This table gives maximum atomic spin moment, volume per atom and effective electron mass for 9 crystals that contain chromium. None of these values are measured. They come from PBEsol calculations carried out in Quantum ESPRESSO 7.5.

```
crystal             max. spin moment of an atom (μB)  volume per atom (Å³)  electron mass (mₑ)
NaCrO2 (C2/m)                                    2.3                10.014                1.52
LiCrO2 (R-3m)                                    2.4                 8.688                1.15
CuCrO2 (C2/m)                                    2.3                10.471                0.88
ZnCr2O4 (I4_1/amd)                               2.3                10.110                0.90
CrAuO2 (C2/m)                                    2.3                11.575                0.85
LiCr4BiO8 (I-4m2)                                2.3                11.077                0.82
CrAgO2 (C2/m)                                    2.3                11.530                0.92
MgCr4CdSe8 (F-43m)                               2.8                21.550                0.23
LiCr4AsO8 (I-4m2)                                2.2                10.390                0.86
```

The volume per atom and the effective electron mass tend to move in opposite directions here: a larger volume per atom usually comes with a smaller effective electron mass. CrAgO2 and LiCr4AsO8 go against this trend. CrAgO2 has the larger volume per atom of the two (11.530 Å³ against 10.390 Å³), yet its effective electron mass (0.92 mₑ) is larger than that of LiCr4AsO8 (0.86 mₑ). NaCrO2 and ZnCr2O4 have nearly the same volume per atom (10.014 Å³ and 10.110 Å³) but clearly different effective electron masses: 1.52 mₑ and 0.90 mₑ. Of all the crystals listed, NaCrO2 has the largest effective electron mass, at 1.52 mₑ. The smallest value belongs to MgCr4CdSe8, at 0.23 mₑ.